Calculated values of the band gaps for 8 crystals that contain sodium are summarized below. The calculations used PBEsol+D3(BJ) as implemented in GPAW. Relaxation of the crystal structures had been carried out earlier, with HSE06. Only the mean atomic mass is not a computed quantity here, as it is determined by the formula.

```
crystal	structure	mean atomic mass (u)	band gap (eV)
Na2InH4ClO4	P4/nmm	22.0	3.422
Na3AsSe4	I-43m	57.5	0.605
Na3Sb	Fm-3m	47.7	0.446
Na2LiSb	Heusler	43.7	0.685
Na2BH4ClO4	P4/nmm	13.4	4.601
Na4InBH8Cl2O8	P-4m2	17.7	3.504
Na3PSe4	I-43m	52.0	1.187
Na3SbSe4	I-43m	63.3	1.043
```

As a rule, though not without exceptions, the crystals with the higher mean atomic masses show the smaller band gaps. An example that departs from the trend is Na3SbSe4. Its mean atomic mass of 63.3 u lies above the 47.7 u of Na3Sb, yet its band gap is larger: 1.043 eV against 0.446 eV. The values of the band gap span a range between Na3Sb, at 0.446 eV, and Na2BH4ClO4, at 4.601 eV. Taking only the 3 crystals that contain chlorine, the mean band gap comes to 3.842 eV. Over all other entries it is 0.793 eV. For Na3PSe4 1.187 eV, Na3AsSe4 0.605 eV, Na3SbSe4 1.043 eV, which varies one element down a group of the periodic table, the band gap rises at some steps and falls at others. Band gaps calculated with PBEsol+D3(BJ) are usually smaller than measured ones.